# Calculated density of states near the Fermi level, surface energy and work function for films with (010) faces that contain germanium

The values in the following table are density of states near the Fermi level, surface energy and work function for 21 films with (010) faces that contain germanium, all computed with PBE in the unnamed code.

<table>
<tr><th>crystal</th><th>crystal structure</th><th>film</th><th>DOS within 0.2 eV of the Fermi level (states/eV per atom)</th><th>surface energy (J/m²)</th><th>work function (eV)</th></tr>
<tr><td>Si6Ge2SnC3(010)</td><td>Cm</td><td>5.4 Å</td><td>0.43</td><td>1.29</td><td>5.1</td></tr>
<tr><td>W2MoSi4Ge2(010)</td><td>Imm2</td><td>14.7 Å</td><td>0.49</td><td>2.17</td><td>4.8</td></tr>
<tr><td>WMoSi2Ge2(010)</td><td>Cm</td><td>6.6 Å</td><td>0.77</td><td>2.26</td><td>4.7</td></tr>
<tr><td>Si3Ge4Sn2C(010)</td><td>Imm2</td><td>7.9 Å</td><td>0.36</td><td>0.81</td><td>4.7</td></tr>
<tr><td>NiPtGe2(010)</td><td>Pmn2_1</td><td>16.7 Å</td><td>0.42</td><td>1.48</td><td>4.6</td></tr>
<tr><td>Pt2SiGe(010)</td><td>Pmc2_1</td><td>12.2 Å</td><td>0.45</td><td>1.59</td><td>4.6</td></tr>
<tr><td>W2Si3Ge(010)</td><td>Amm2</td><td>4.6 Å</td><td>0.78</td><td>2.00</td><td>4.6</td></tr>
<tr><td>NiPdSiGe(010)</td><td>P2_1/m</td><td>5.2 Å</td><td>0.41</td><td>1.23</td><td>4.5</td></tr>
<tr><td>WSiGe(010)</td><td>Pmmn</td><td>16.1 Å</td><td>0.56</td><td>1.90</td><td>4.5</td></tr>
<tr><td>Si3Ge4SnPbC(010)</td><td>Cm</td><td>5.8 Å</td><td>0.42</td><td>0.57</td><td>4.5</td></tr>
<tr><td>TiNbGe4(010)</td><td>Amm2</td><td>7.4 Å</td><td>0.52</td><td>1.28</td><td>4.5</td></tr>
<tr><td>Ni2SiGe(010)</td><td>Pmc2_1</td><td>11.5 Å</td><td>0.51</td><td>1.89</td><td>4.4</td></tr>
<tr><td>Pd2SiGe(010)</td><td>Pmc2_1</td><td>12.5 Å</td><td>0.43</td><td>1.43</td><td>4.3</td></tr>
<tr><td>WMoSi3Ge(010)</td><td>Amm2</td><td>6.9 Å</td><td>0.67</td><td>2.04</td><td>4.3</td></tr>
<tr><td>TiNbSiGe(010)</td><td>Cm</td><td>5.4 Å</td><td>0.58</td><td>1.37</td><td>4.2</td></tr>
<tr><td>SiGe2Pb(010)</td><td>Cm</td><td>6.3 Å</td><td>0.34</td><td>0.49</td><td>4.2</td></tr>
<tr><td>ZrWSi2Ge2(010)</td><td>Amm2</td><td>7.1 Å</td><td>0.69</td><td>1.48</td><td>4.0</td></tr>
<tr><td>CaLaCu4Ge4(010)</td><td>C2/m</td><td>8.4 Å</td><td>0.44</td><td>1.14</td><td>4.0</td></tr>
<tr><td>Ti3CoPd2Ge3(010)</td><td>Amm2</td><td>22.9 Å</td><td>0.77</td><td>1.88</td><td>3.9</td></tr>
<tr><td>Ti2SiGe(010)</td><td>C2/m</td><td>3.7 Å</td><td>1.58</td><td>1.61</td><td>3.8</td></tr>
<tr><td>Na2Au2GePb(010)</td><td>Cm</td><td>4.6 Å</td><td>0.25</td><td>0.37</td><td>3.4</td></tr>
</table>

The highest surface energy in the table belongs to WMoSi2Ge2(010) (2.26 J/m²), the lowest to Na2Au2GePb(010) (0.37 J/m²). There is a tendency for density of states near the Fermi level and surface energy to go up together, with some exceptions.

ZrWSi2Ge2(010) and W2MoSi4Ge2(010) go against this tendency. ZrWSi2Ge2(010) has the higher density of states near the Fermi level (0.69 states/eV per atom against 0.49 states/eV per atom), yet its surface energy is lower (1.48 J/m² against 2.17 J/m²). Ti2SiGe(010) likewise does not follow the pattern when set beside WMoSi3Ge(010). With 1.58 states/eV per atom against 0.67 states/eV per atom, its density of states near the Fermi level is higher, while its surface energy is lower: 1.61 J/m² for Ti2SiGe(010) and 2.04 J/m² for WMoSi3Ge(010). Averaged over the 3 crystals that contain lead, the surface energy is 0.48 J/m². For the rest it is 1.60 J/m².